## Computed change in volume per atom and distance to the site's neighbours for point defects in crystals that contain antimony

The values in the table are the change in volume per atom and distance to the site's neighbours of 16 point defects in crystals that contain antimony, each calculated with r2SCAN in VASP.

| crystal | crystal structure | defect | change in volume (%) | mean distance to neighbours (Å) |
|---|---|---|---|---|
| Cu3SbS4 | I-42m | Pd-doped, cell of 32 atoms | 0.919 | 2.36 |
| ScNiSb | half-Heusler | 25% Hf | −0.293 | 2.59 |
| Ga3SbAs2 | P3m1 | Se-doped, cell of 24 atoms | 1.716 | 2.60 |
| TaNb5Sb6 | Cm | 16.7% Si | −3.471 | 2.61 |
| In3SbAsP | Pm | 8.33% Cd | −0.628 | 2.64 |
| GaSb | zinc blende | 12.5% Ag | 0.442 | 2.67 |
| AlInSbAs | P3m1 | Cd-doped, cell of 36 atoms | −0.840 | 2.67 |
| In5Sb3As2 | R3m | 20% Mg | −1.398 | 2.70 |
| WMoSb2P2 | Cm | 25% Te | 0.692 | 2.73 |
| AlIn4Sb4As | R3m | Mg-doped, cell of 30 atoms | −0.684 | 2.77 |
| Al2GaSb3 | P3m1 | 25% Hg | 1.938 | 2.80 |
| YPtSb | half-Heusler | 25% Ge | −1.661 | 2.80 |
| RuSb2 | Pnnm | Sn-doped, cell of 24 atoms | 0.198 | 2.90 |
| Ga2InSbP2 | P3m1 | Pb-doped, cell of 24 atoms | −1.226 | 2.94 |
| NaMgSb | P4/nmm | Li-doped, cell of 24 atoms | −1.285 | 3.21 |
| Ba2AgSb | Heusler | Cd-doped, cell of 32 atoms | 0.619 | 3.68 |

At one end of the range was Al2GaSb3 with 25% Hg, with a change in volume per atom of 1.938 %. At the other was TaNb5Sb6 with 16.7% Si, with −3.471 %. No clear link between the change in volume per atom and the distance to the site's neighbours emerged from these values.